# Crystals of space group R3m: calculated longitudinal speed of sound, maximum zone-centre phonon frequency without LO shift and density

The longitudinal speed of sound, maximum zone-centre phonon frequency without LO shift and density of 9 crystals of space group R3m are listed in the table below. All values were calculated at the PET-OMat-S+D3(BJ) level with UPET 0.3.1.

<table>
<tr><th>crystal</th><th>longitudinal speed of sound (km/s)</th><th>max. phonon at Γ, no LO shift (cm⁻¹)</th><th>density (g/cm³)</th></tr>
<tr><td>Al2Ga2BP5</td><td>7.13</td><td>711</td><td>3.234</td></tr>
<tr><td>Al3In2AsP4</td><td>5.77</td><td>465</td><td>3.718</td></tr>
<tr><td>AlGa4As3P2</td><td>5.36</td><td>441</td><td>4.517</td></tr>
<tr><td>Ga3In2P5</td><td>5.30</td><td>381</td><td>4.420</td></tr>
<tr><td>MgZnCd3Te5</td><td>3.25</td><td>273</td><td>5.355</td></tr>
<tr><td>Ga2AsP</td><td>5.31</td><td>353</td><td>4.732</td></tr>
<tr><td>KLaBrN</td><td>4.01</td><td>376</td><td>4.531</td></tr>
<tr><td>B4AsP3</td><td>9.67</td><td>807</td><td>3.669</td></tr>
<tr><td>ScInN2</td><td>6.12</td><td>582</td><td>5.191</td></tr>
</table>

Among the crystals considered, B4AsP3 has the highest longitudinal speed of sound, at 9.67 km/s, while the lowest longitudinal speed of sound, 3.25 km/s, is obtained for MgZnCd3Te5. Crystals with a higher longitudinal speed of sound tend to have a higher maximum zone-centre phonon frequency without LO shift as well.

This tendency does not hold for Ga2AsP and Ga3In2P5. Although Ga2AsP has the higher longitudinal speed of sound of the two (5.31 km/s against 5.30 km/s), its maximum zone-centre phonon frequency without LO shift, 353 cm⁻¹, is lower than that of Ga3In2P5, 381 cm⁻¹. The mean longitudinal speed of sound amounts to 6.42 km/s for the 6 crystals that contain phosphorus and to 4.46 km/s for the others.